## Density and bulk modulus calculated for crystals that contain carbon

Using MACE with MACE-MPA-0, we computed the density and bulk modulus of 20 crystals that contain carbon, and the table reports the results.

```
crystal     structure  density (g/cm³)  bulk modulus (GPa)
Ti8C3N           C222            4.538               166.6
ZrTa2CN2           Pm           11.123               244.6
ZrTa7C8        I4/mmm           13.276               368.1
ZrC          wurtzite            5.652               148.6
Zr4Hf2C3N3       C2/m            8.831               240.2
Nb6CN2          P-31m            7.957               252.4
HfTiNb2C4        C2/m            8.376               291.1
Ti3C2N          P-3m1            5.027               281.4
Ca3CdC4O12        P-1            3.077                75.1
Si3Ge2SnC2         Cm            4.772                92.5
Lu2CoPtC2        Pmmm           11.411               148.2
Ge3Pb2C5           C2            8.050               181.4
W3MoC4           Imm2           14.080               458.9
Ta2NbVC4       P4/mmm           10.683               343.1
ZrHf4C2N3        Imm2           11.985               273.2
GeSn3C2          P3m1            6.267                81.2
MoSi3C4          P3m1            4.284               186.9
Ca4SeCI2         C2/m            3.762                35.3
Si2C            I-4m2            2.897               142.8
Hf6CN5           C2/m           13.594               278.5
```

As a rule, though not without exceptions, the crystals with the higher bulk moduli also show the higher densities. Ti3C2N runs against this trend. Its bulk modulus is higher than that of Lu2CoPtC2 (281.4 GPa against 148.2 GPa), yet its density is lower (5.027 g/cm³ against 11.411 g/cm³). With almost equal bulk moduli (281.4 GPa for Ti3C2N, 278.5 GPa for Hf6CN5), the two crystals still differ distinctly in density: 5.027 g/cm³ against 13.594 g/cm³. Averaged over the 3 crystals that contain tantalum, the bulk modulus is 318.6 GPa. For the remaining crystals, the average is 196.1 GPa. Among these crystals, W3MoC4 has the highest bulk modulus, 458.9 GPa, and Ca4SeCI2 the lowest, 35.3 GPa.